### Crystals with the cubic perovskite structure compared by density of states near the Fermi level, formation energy and degree of spin polarisation near the Fermi level

The table lists the density of states near the Fermi level, formation energy and degree of spin polarisation near the Fermi level of 8 crystals with the cubic perovskite structure, calculated with PBEsol in GPAW 26.7.0.

```
crystal	DOS within 0.2 eV of the Fermi level (states/eV per atom)	formation energy (eV/atom)	degree of spin polarisation (%)
TiVO3	0.8	-1.95	99.41
CsTiF3	0.7	-2.75	100.00
RuPbO3	0.7	-0.97	1.06
CaRuO3	0.6	-1.75	9.13
YVO3	0.5	-2.74	16.86
VPbO3	0.4	-1.91	17.00
LaMnO3	0.2	-2.62	28.44
CaFeO3	0.2	-2.02	33.69
```

- Of the crystals listed, CsTiF3 has the highest degree of spin polarisation near the Fermi level, 100.00 %, and RuPbO3 has the lowest, 1.06 %.
- There is a general tendency for the formation energy to be lower where the degree of spin polarisation near the Fermi level is higher.
- TiVO3 and YVO3 run against this tendency. Although the degree of spin polarisation near the Fermi level of TiVO3 is higher, 99.41 % as against 16.86 %, its formation energy (-1.95 eV/atom) is higher than that of YVO3 (-2.74 eV/atom).
- Although the degree of spin polarisation near the Fermi level of YVO3 (16.86 %) is close to that of VPbO3 (17.00 %), the formation energy of YVO3 is -2.74 eV/atom, clearly different from the -1.91 eV/atom of VPbO3.